Table of electron affinity and ionisation energy for sheets that contain indium

Calculated values of the electron affinity and ionisation energy for 6 sheets that contain indium are collected in the table. The calculations used HSEsol in VASP. Structures were not relaxed with the method used here but earlier, with PBE+D3(BJ).

| crystal | form | electron affinity (eV) | ionisation energy (eV) |
|---|---|---|---|
| InSe | 2 layers | 4.407 | 6.173 |
| In2SeS | 2 layers | 4.338 | 6.341 |
| InS | 2 layers | 4.460 | 6.670 |
| GaInS2 | 2 layers | 4.377 | 6.790 |
| ScInS3 | single layer | 5.656 | 7.116 |
| In2S3 | parallel, S over S | 5.758 | 7.497 |

In2S3 has the largest electron affinity in the table, 5.758 eV, and In2SeS the smallest, 4.338 eV. In most cases, a crystal with a higher ionisation energy also has a larger electron affinity. In2SeS goes against this tendency. Its ionisation energy is higher than that of InSe (6.341 eV against 6.173 eV), yet its electron affinity, 4.338 eV, is smaller than the 4.407 eV of InSe.